### Surface energy, mean nearest-neighbour distance and density of states near the Fermi level of films that contain aluminium from calculation

We calculate the surface energy, mean nearest-neighbour distance and density of states near the Fermi level of 10 films that contain aluminium with PBE, using VASP 6.6.1, and collect the results in the table below.

| crystal | crystal structure | film | surface energy (J/m²) | mean nearest-neighbour distance (Å) | DOS within 0.2 eV of the Fermi level (states/eV per atom) |
|---|---|---|---|---|---|
| Sc2Al(11-20) | P6_3/mmc | 7.3 Å | 1.284 | 2.9056 | 1.3 |
| Al2CoRu(110) | Heusler | 10.4 Å | 2.262 | 2.5166 | 0.8 |
| AlNiPtAs(100) | Pmn2_1 | 5.6 Å | 1.224 | 2.4039 | 0.7 |
| LaAl3Cu(100) | I4mm | 4.3 Å | 1.250 | 2.6222 | 0.7 |
| TiAl2(010) | Cmmm | 18.2 Å | 1.555 | 2.7303 | 0.5 |
| Al2Pt(110) | antifluorite | 8.4 Å | 1.304 | 2.5203 | 0.4 |
| Al3Ni2(10-10) | P-3m1 | 7.0 Å | 2.128 | 2.3806 | 0.4 |
| Al3Cu2(0001) | P-3m1 | 15.2 Å | 1.146 | 2.4993 | 0.3 |
| AlBAs2(110) | C2/m | 7.0 Å | 0.895 | 2.0695 | 0.2 |
| Al5As2N3(100) | I-4m2 | 5.3 Å | 1.033 | 2.0444 | 0.1 |

Sc2Al(11-20) has the highest density of states near the Fermi level in the table, 1.3 states/eV per atom, and Al5As2N3(100) has the lowest, 0.1 states/eV per atom. You can see a tendency for the mean nearest-neighbour distance to be larger where the density of states near the Fermi level is higher.

Compare Al2CoRu(110) and TiAl2(010): the density of states near the Fermi level is 0.8 states/eV per atom for Al2CoRu(110) and 0.5 states/eV per atom for TiAl2(010), while the mean nearest-neighbour distance is 2.5166 Å and 2.7303 Å. So Al2CoRu(110) has the higher density of states near the Fermi level but a smaller mean nearest-neighbour distance. AlNiPtAs(100) likewise departs from the pattern when you set it beside Al2Pt(110). Its density of states near the Fermi level is higher (0.7 states/eV per atom versus 0.4 states/eV per atom), but its mean nearest-neighbour distance is smaller, with 2.4039 Å against 2.5203 Å.